### How point defects in crystals that contain selenium compare in maximum shift of a host atom and gap between filled and empty levels

Here we compare 10 point defects in crystals that contain selenium by their maximum shift of a host atom and gap between filled and empty levels. Every value comes from an r2SCAN calculation in the unnamed plane-wave code.

```
crystal      crystal structure                                            defect  max. shift of a host atom (Å)  gap between filled and empty levels (eV)
Cd4Hg2Se5S                  Cm                  S interstitial, cell of 37 atoms                           1.25                                       0.6
Zn2CdSe3                P6_3mc        Zn vacancy (site 1 of 2), cell of 47 atoms                           0.28                                       0.0
In4SeS5                     C2                S-on-Se antisite, cell of 40 atoms                           0.10                                       0.8
GaInSe2                      –               Ga vacancy, sheet, cell of 47 atoms                           0.99                                       0.0
MgMnCr4Se8               F-43m                 Cr interstitial, cell of 29 atoms                           1.84                                       0.0
Pb6Te2Se3S                C2/m                 Pb interstitial, cell of 37 atoms                           1.35                                       0.2
MgCdSe2                    R3m               Cd-on-Mg antisite, cell of 28 atoms                           0.07                                       1.8
Cd5Hg2Te6Se               Imm2               Cd-on-Hg antisite, cell of 28 atoms                           0.01                                       0.7
MgZn4SeS4                  R3m                  F interstitial, cell of 31 atoms                           0.32                                       0.0
W4SeS7                       –  S vacancy (site 1 of 3), sheet, cell of 35 atoms                           0.10                                       1.3
```

Where the gap between filled and empty levels is larger, the maximum shift of a host atom tends to be smaller. With a gap between filled and empty levels of 0.6 eV, the S interstitial in Cd4Hg2Se5S outranks the Zn vacancy in Zn2CdSe3 at 0.0 eV. Its maximum shift of a host atom, however, comes out larger: 1.25 Å for the S interstitial in Cd4Hg2Se5S against 0.28 Å for the Zn vacancy in Zn2CdSe3.